This table collects the lattice parameter b, formation energy, band gap and lattice parameter a of 6 crystals of space group Imm2 that contain oxygen. The values come from TPSS calculations carried out in VASP 6.6.1.

```
crystal    b (Å)  formation energy (eV/atom)  band gap (eV)  a (Å)
SiGe2SnO8   6.41                     -1.9141           1.63   6.31
HfSiO4      9.96                     -3.1142           5.13   5.86
SnSiO4      9.22                     -2.1125           2.97   5.74
TiSiO4      9.66                     -2.9260           3.86   5.65
SiGeO4      8.98                     -2.1703           3.90   5.48
SiCO4       7.63                     -1.7499           5.84   4.84
```

HfSiO4 shows the largest lattice parameter b of the set, 9.96 Å, and SiGe2SnO8 the smallest, 6.41 Å. Crystals with a higher formation energy tend to have a smaller lattice parameter b. An exception is SnSiO4. With a higher formation energy than SiGeO4 (-2.1125 eV/atom and -2.1703 eV/atom), it has the larger lattice parameter b (9.22 Å and 8.98 Å).